# Table: band gaps of crystals that contain tin

Calculated band gaps for 10 crystals that contain tin are tabulated here. Method: PBE0@PBE, program: GPAW. Relaxation was done separately, with PBE+D3(BJ), ahead of these calculations. The atomic mass column is taken from the formula and was not calculated.

```
crystal,mean atomic mass (u),band gap (eV)
PtSnSe2S2 (P2/m),89.3,1.317
Sn2Se3S (Cm),84.4,1.792
PtSnS4 (C2/m),73.7,1.838
Sn3Se2S4 (P3m1),71.4,2.185
Sn2SeS3 (Pmc2_1),68.8,2.102
SnS2 (CdI2 type),60.9,2.733
ZnCdSn2O4 (P4mm),59.9,2.233
HfSnCl8 (P2),58.1,4.500
SnO2 (P6_3mc),50.2,3.846
Ca2CdSnCl8 (P4mm),49.6,3.711
```

- Where the mean atomic mass is higher, the band gap is smaller in most cases.
- Not every pair follows this. For HfSnCl8 the mean atomic mass is 58.1 u, for Ca2CdSnCl8 it is 49.6 u, yet the band gap of HfSnCl8, at 4.500 eV, is larger than the 3.711 eV of Ca2CdSnCl8.
- Crystals that contain sulfur, 6 in all, show a mean band gap of 1.994 eV. For the others the mean is 3.572 eV.

These calculations do not show whether all of these crystals can be made, and some exist only on paper.